The table lists the bulk modulus, Young's modulus and density of 17 crystals of space group C2/m, calculated with PET-OMAD-S in UPET.

| crystal | bulk modulus (GPa) | Young's modulus (GPa) | density (g/cm³) |
|---|---|---|---|
| GeSnSeS3 | 43.8 | 71.78 | 4.696 |
| Sc5Ga2N7 | 204.1 | 323.36 | 5.138 |
| ZrHf2CN2 | 241.3 | 389.22 | 11.447 |
| K4AlAgSn2 | 14.9 | 21.06 | 3.201 |
| ZrHf2Ti2N5 | 255.7 | 370.45 | 9.535 |
| SiGe2 | 70.9 | 108.37 | 4.419 |
| Ca6InAu | 23.6 | 32.96 | 3.506 |
| Cd4TeSe2S | 60.4 | 73.58 | 6.955 |
| TaNbGa6 | 128.1 | 166.66 | 9.315 |
| HfTa2W2C5 | 301.3 | 396.28 | 14.783 |
| Al3Cu | 91.1 | 92.22 | 4.078 |
| Sb4Te3Se3 | 32.0 | 42.25 | 6.281 |
| NbSb2 | 100.4 | 161.16 | 8.395 |
| AlNi | 152.9 | 183.25 | 5.950 |
| CsYAl8 | 54.2 | 68.07 | 3.328 |
| Ca6MgAu | 21.9 | 30.14 | 2.887 |
| Zr3Hf3N4 | 188.0 | 254.00 | 10.351 |

In this set, the density is highest for HfTa2W2C5 (14.783 g/cm³) and lowest for Ca6MgAu (2.887 g/cm³). Crystals with a higher Young's modulus tend to have a higher density as well. Sc5Ga2N7 runs against this trend: its Young's modulus is higher than that of NbSb2 (323.36 GPa against 161.16 GPa), yet its density, at 5.138 g/cm³, is lower than the 8.395 g/cm³ of NbSb2. SiGe2 is another exception: its Young's modulus of 108.37 GPa is higher than the 42.25 GPa of Sb4Te3Se3, yet its density of 4.419 g/cm³ is lower than the 6.281 g/cm³ of Sb4Te3Se3. The 4 crystals that contain hafnium have a mean density of 11.529 g/cm³, the others 5.242 g/cm³.